Formation energy, electronic permittivity and volume per atom of crystals of three elements

For 10 crystals of three elements, formation energy, electronic permittivity and volume per atom were calculated with r2SCAN+D3(BJ) using the unnamed plane-wave code. The results are given below.

```
crystal  structure  formation energy (eV/atom)  electronic relative permittivity  volume per atom (Å³)
SiC3N4          Pm                       0.206                             5.346                   7.4
NbBO4     I4_1/amd                      -2.821                             5.451                   8.8
ScVO4       I4_1/a                      -3.144                             5.550                  10.3
AlBiO3         R3c                      -2.320                             5.496                  11.0
YVO4        I4_1/a                      -3.298                             4.617                  11.7
MgAs2O6       C2/m                      -1.624                             3.218                  12.0
MgSb2O6       C2/m                      -1.784                             3.716                  12.2
CdCN2         R-3m                      -0.064                             4.152                  13.1
ThSiO4    I4_1/amd                      -3.659                             3.509                  13.4
Ba2SrO3       Cmcm                      -2.845                             4.056                  19.1
```

Electronic permittivity ranges from 3.218 for MgAs2O6 to 5.550 for ScVO4. Crystals with a higher electronic permittivity mostly have a smaller volume per atom. The tendency does not hold for Ba2SrO3 compared with MgAs2O6. Although the electronic permittivity of Ba2SrO3 is higher (4.056 against 3.218), its volume per atom, 19.1 Å³, is larger than the 12.0 Å³ of MgAs2O6. Another exception occurs for ScVO4 relative to SiC3N4. Electronic permittivity: 5.550 for ScVO4, 5.346 for SiC3N4, so the electronic permittivity of ScVO4 is higher. Volume per atom: 10.3 Å³ for ScVO4, 7.4 Å³ for SiC3N4, so the volume per atom of ScVO4 is larger.